The table lists the density and bulk modulus of 9 crystals with the rock-salt structure, calculated with optPBE-vdW in VASP 6.6.1.

```
crystal  density (g/cm³)  bulk modulus (GPa)
CO                  2.88                 163
CaO                 3.29                 108
BeO                 3.39                 239
MgO                 3.50                 155
SrO                 4.88                  88
TiN                 5.31                 273
BaO                 5.88                  71
VN                  6.11                 310
CdO                 7.76                 126
```

No clear link between the bulk modulus and the density is apparent in these data. In this set, CO has the lowest density, 2.88 g/cm³, and CdO the highest, 7.76 g/cm³. The series BeO 3.39 g/cm³, MgO 3.50 g/cm³, CaO 3.29 g/cm³, SrO 4.88 g/cm³, BaO 5.88 g/cm³ differs in one element only, taken down its group, but the density shows no consistent direction.